The table that follows gives calculated values of mean nearest-neighbour distance and bulk modulus for 8 crystals of space group P-6m2. All calculations were run in the unnamed plane-wave code with r2SCAN.

| crystal | mean nearest-neighbour distance (Å) | bulk modulus (GPa) |
|---|---|---|
| BaAlGe | 2.88 | 47.68 |
| TiAgPt2 | 2.72 | 165.11 |
| MgBe3 | 2.35 | 81.19 |
| HfNb3N4 | 2.21 | 316.42 |
| TiNb2N3 | 2.19 | 309.14 |
| TaMo3N4 | 2.17 | 364.10 |
| NbMo3N4 | 2.17 | 357.64 |
| VMo3N4 | 2.13 | 365.45 |

- Of the crystals listed, VMo3N4 has the highest bulk modulus, at 365.45 GPa, and BaAlGe the lowest, at 47.68 GPa.
- A higher bulk modulus generally goes along with a smaller mean nearest-neighbour distance in this table.
- Counter to this trend, the bulk modulus of TiAgPt2 (165.11 GPa) is higher than that of MgBe3 (81.19 GPa), and yet the mean nearest-neighbour distance of TiAgPt2 (2.72 Å) is larger than that of MgBe3 (2.35 Å).
- The 5 crystals that contain nitrogen have a mean bulk modulus of 342.55 GPa, compared with 97.99 GPa for the rest.
- Replacing one element by the next member below it in the same group, as in VMo3N4 365.45 GPa, NbMo3N4 357.64 GPa, TaMo3N4 364.10 GPa, does not shift the bulk modulus the same way at every step.